# Crystals of four elements, with calculated bulk modulus and Young's modulus

For 9 crystals of four elements, the bulk modulus and Young's modulus given here were computed at the PBE level using VASP.

| crystal | structure | bulk modulus (GPa) | Young's modulus (GPa) |
|---|---|---|---|
| ScGaInN3 | P2_1/m | 182.0 | 243 |
| YSc2In2N5 | C2/m | 169.6 | 250 |
| Zr2NiPtSn2 | R3m | 127.8 | 170 |
| Nb2AsPO10 | P-4m2 | 79.6 | 116 |
| LuYTa2O8 | P2 | 73.9 | 112 |
| Li7AgAuN3 | R3m | 65.2 | 96 |
| MgZn2SeS2 | I-4m2 | 61.4 | 68 |
| CdPb2Te2Se | P-3m1 | 44.0 | 46 |
| ZnHgSiTe4 | I-4 | 24.6 | 35 |

A higher Young's modulus usually goes with a higher bulk modulus in this table. The trend does not hold for YSc2In2N5 and ScGaInN3. Although the Young's modulus of YSc2In2N5 is higher (250 GPa compared with 243 GPa), its bulk modulus of 169.6 GPa is lower than the 182.0 GPa of ScGaInN3. Of all entries, YSc2In2N5 shows the highest Young's modulus (250 GPa). At the other end stands ZnHgSiTe4, with 35 GPa.

Calculations of this type leave open whether all of these crystals can be made, and a number of them exist only on paper.